Exercise: basal-plane lattice thermal conductivity at 300 K, estimated Vickers hardness and elastic constant C44 for a set of crystals that contain antimony

The table below listed the basal-plane lattice thermal conductivity at 300 K, estimated Vickers hardness and elastic constant C44 of 11 crystals that contain antimony, all calculated with PBEsol in the unnamed plane-wave code.

| crystal | structure | basal-plane lattice thermal conductivity at 300 K (W/(m K)) | estimated Vickers hardness (GPa) | C44 (GPa) |
|---|---|---|---|---|
| In7Sb2As4P | R3m | 9.02 | 3.5 | 21 |
| Al2GaIn2Sb5 | R3m | 12.29 | 3.7 | 22 |
| Ga3In2Sb5 | R3m | 9.73 | 3.7 | 23 |
| Al5Sb4As | R3m | 28.80 | 4.6 | 27 |
| Ga5Sb4As | R3m | 19.01 | 4.8 | 29 |
| Al6SbAs3P2 | P3m1 | 30.24 | 5.7 | 30 |
| Al6SbP5 | P3m1 | 32.73 | 6.1 | 32 |
| AlGa2In2Sb5 | I-4m2 | 12.38 | 3.8 | 32 |
| Ga6Sb2AsP3 | P3m1 | 19.70 | 6.1 | 35 |
| Ga7Sb2As2P3 | R3m | 17.41 | 6.2 | 36 |
| B3SbAsP | P3m1 | 199.52 | 17.3 | 103 |

In this set, the elastic constant C44 ranged from 21 GPa for In7Sb2As4P to 103 GPa for B3SbAsP. When the crystals were compared by estimated Vickers hardness and by elastic constant C44, a higher estimated Vickers hardness was mostly matched by a higher elastic constant C44. One exception was Ga5Sb4As. Its estimated Vickers hardness of 4.8 GPa was higher than the 3.8 GPa of AlGa2In2Sb5, but its elastic constant C44 of 29 GPa was lower than the 32 GPa of AlGa2In2Sb5.